This table contains calculated values of the net spin moment per atom and mean nearest-neighbour distance for 6 sheets that contain iron. The calculations were made with LDA in CP2K.

\begin{tabular}{lrrr}
\hline
crystal & form & net moment per atom (μB) & mean nearest-neighbour distance (Å) \\
\hline
MnFeTe2 & 2 layers & 0.99 & 2.54 \\
CdFePBr & single layer & 0.77 & 2.44 \\
ZnFePBr & single layer & 0.73 & 2.36 \\
MnFePBr & single layer & 0.97 & 2.28 \\
GaFeBr2O2 & single layer & 0.00 & 2.10 \\
GaFeCl2O2 & single layer & 0.00 & 2.04 \\
\hline
\end{tabular}

The 3 crystals that contain phosphorus have a mean net spin moment per atom of 0.82 μB, the others one of 0.33 μB. A tendency is seen for the mean nearest-neighbour distance to be larger in crystals whose net spin moment per atom is larger. An exception is MnFePBr: its net spin moment per atom is larger than that of CdFePBr (0.97 μB against 0.77 μB), yet its mean nearest-neighbour distance is smaller (2.28 Å against 2.44 Å).